## Computed substitution energy, change in volume per atom and distance to the site's neighbours for point defects in crystals that contain tin

The table below lists the substitution energy, change in volume per atom and distance to the site's neighbours of 16 point defects in crystals that contain tin, all calculated with SevenNet-l3i5+D3(BJ) in SevenNet.

```
crystal     crystal structure                                                               defect  substitution energy (eV)  change in volume (%)  mean distance to neighbours (Å)
Si5SnC6                    Cm                                           Al-doped, cell of 48 atoms                    -2.018                 -1.35                             1.98
Si2SnC3                  Imm2                                            B-doped, cell of 30 atoms                     0.632                  0.86                             1.99
SiSn3O8                  Cmmm                                            N-doped, cell of 24 atoms                     4.622                  0.96                             1.99
Cu2ZnSnS4               I-42m                                           Co-doped, cell of 32 atoms                     0.398                  0.15                             2.24
MgScGaSnN4                 Pm                                           Si-doped, cell of 32 atoms                     3.573                  3.86                             2.47
SnSiO4                   Cmmm                                           Cl-doped, cell of 24 atoms                     2.942                  9.30                             2.51
HfSnSe4                 P-3m1                                            V-doped, cell of 24 atoms                    -0.620                 -3.45                             2.53
MoSnS4                  P-6m2                                           Sb-doped, cell of 24 atoms                     0.912                  0.77                             2.57
Sn2Se3S                  P3m1                                            P-doped, cell of 24 atoms                     1.466                 -1.57                             2.59
NbCoSn                  I-4m2  Pt-doped, −1.5% biaxial strain in the (001) plane, cell of 24 atoms                    -0.398                  1.49                             2.65
HfSnSeS3                 P3m1                                           As-doped, cell of 24 atoms                     2.403                 -0.17                             2.67
ZrHfSnSe6                P3m1                                           As-doped, cell of 36 atoms                     0.971                 -1.32                             2.72
GaCo3SnS2                R-3m                                           Pb-doped, cell of 28 atoms                     0.262                  2.92                             2.82
TiSnSe4                  P3m1                                           Sb-doped, cell of 24 atoms                     1.535                 -0.35                             2.87
PtSn3Se2S6                 Cm                                            I-doped, cell of 24 atoms                    -0.280                  3.45                             2.94
Sn4Se3S5                   Pm                                            I-doped, cell of 24 atoms                    -0.466                  3.26                             3.04
```

At the top end of the substitution energy values sits N-doped SiSn3O8 with 4.622 eV. At the bottom end is Al-doped Si5SnC6 with -2.018 eV. Comparing the change in volume per atom with the substitution energy, no clear trend emerges across these crystals. The energies below are for neutral defects, where atoms are exchanged with the pure elements.